For this part of the report, 15 crystals that contain copper were calculated with PBE in the unnamed plane-wave code, and their density of states near the Fermi level, maximum zone-centre phonon frequency without LO shift and minimum optical phonon frequency are given in the table. Unlike the other columns, the mean atomic mass did not come from the calculations, since it follows from the formula alone.

```
crystal            DOS within 0.2 eV of the Fermi level (states/eV per atom)  mean atomic mass (u)  max. phonon at Γ, no LO shift (cm⁻¹)  min. optical phonon at Γ (cm⁻¹)
Cu3PtSn4 (P2/m)                                                         0.36                 107.6                                 225.5                            40.94
Hf2Cu (I4/mmm)                                                          0.51                 140.2                                 156.0                           122.58
TiCu (NiAs type)                                                        1.50                  55.7                                 307.9                           122.15
In4CuAg (I422)                                                          0.42                 105.1                                 158.7                            54.36
CuSn4 (Ccce)                                                            0.47                 107.7                                 145.7                            31.91
Cu2Pt (I4/mmm)                                                          0.38                 107.4                                 225.9                           136.30
AlCuTe2 (R-3m)                                                          0.47                  86.4                                 253.6                            46.04
Cu3AgPt (R3m)                                                           0.35                  98.7                                 238.1                            47.83
CdCu3SeS3 (Amm2)                                                        0.80                  59.8                                 291.0                            40.28
Al2Cu2Pt (C2/m)                                                         0.30                  75.2                                 304.2                            94.32
CuAuSn4Bi4 (C2)                                                         0.52                 157.1                                 133.9                            25.00
AlCu2Ag (Cmmm)                                                          0.29                  65.5                                 258.3                           -34.48
Al4CoCu2Ir (Cmm2)                                                       0.09                  60.8                                 498.6                            98.65
CuO (wurtzite)                                                          1.21                  39.8                                 478.4                            71.25
Hf2CuPt (P4/mmm)                                                        0.77                 153.9                                 154.9                            80.61
```

TiCu came out with the highest density of states near the Fermi level, 1.50 states/eV per atom, and Al4CoCu2Ir with the lowest density of states near the Fermi level, 0.09 states/eV per atom. Sorting the crystals by maximum zone-centre phonon frequency without LO shift did not bring them into any recognisable order of density of states near the Fermi level. The mean density of states near the Fermi level was 0.29 states/eV per atom for the 4 crystals that contain aluminium and 0.66 states/eV per atom for the remaining ones. In the table of phonon frequencies, a negative value stood for an imaginary frequency, which meant that the structure was not stable in this form.